Poisson's ratio, transverse speed of sound and shear modulus across a set of crystals of space group Cmmm that contain oxygen

This section looks at 10 crystals of space group Cmmm that contain oxygen. For each of them, the Poisson's ratio, transverse speed of sound and shear modulus were calculated with MACE-MPA-0, using MACE.

```
crystal    Poisson's ratio  transverse speed of sound (km/s)  shear modulus (GPa)
HfTaO4                0.37                               2.6                 63.9
Na5In3O4              0.20                               2.6                 28.5
TiIrO4                0.35                               3.1                 71.4
HfNbO4                0.34                               3.2                 74.2
YTaO4                 0.31                               3.3                 75.1
LuNbO4                0.30                               3.3                 77.8
VGeO4                 0.33                               3.8                 74.1
Hf2SiGeO8             0.27                               3.9                115.6
Zr3GeO8               0.30                               4.0                 84.0
ZrGeO4                0.29                               4.2                 96.3
```

Among these crystals, the shear modulus is highest for Hf2SiGeO8 (115.6 GPa) and lowest for Na5In3O4 (28.5 GPa). On the whole, the shear modulus tends to be higher where the transverse speed of sound is higher. VGeO4 departs from this tendency: its transverse speed of sound is higher than that of YTaO4 (3.8 km/s against 3.3 km/s), yet its shear modulus is lower (74.1 GPa against 75.1 GPa). The mean shear modulus is 92.5 GPa for the 4 crystals that contain germanium and 65.2 GPa for the others.